The table below lists the formation energy and mean nearest-neighbour distance of 14 crystals that contain zirconium, calculated with PET-OMat-S in UPET 0.3.1.

```
crystal      structure  formation energy (eV/atom)  mean nearest-neighbour distance (Å)
ZrTlCuN2         P-4m2                     -0.3544                               2.2916
ZrVC2           P4/mmm                     -0.5000                               2.2104
Zr6BiSb          P-6m2                     -0.2846                               3.1360
Zr3Te2Se          Cmcm                     -0.9595                               2.8301
ZrTi3NbN5         I4mm                     -1.5805                               2.1182
ZrTiWC           P-6m2                     -0.2212                               2.3710
ZrB12            Fm-3m                     -0.2138                               1.7661
ZrFe6Si6        P6/mmm                     -0.4993                               2.4121
Zr2Mo3N5          R-3m                     -0.8125                               2.1916
Zr10CuAuSn6      P-31m                     -0.5850                               2.8788
ZrVWC2             R3m                     -0.4095                               2.1440
Zr2InCo2        P4/mbm                     -0.3708                               2.6716
ZrNb2Cr2N5        Imm2                     -0.9018                               2.1260
Zr2HfN3           Cmmm                     -1.8135                               2.2717
```

Values of the mean nearest-neighbour distance extend from 3.1360 Å in the case of Zr6BiSb to 1.7661 Å in the case of ZrB12. For the crystals listed, the mean nearest-neighbour distance varies without any clear dependence on the formation energy.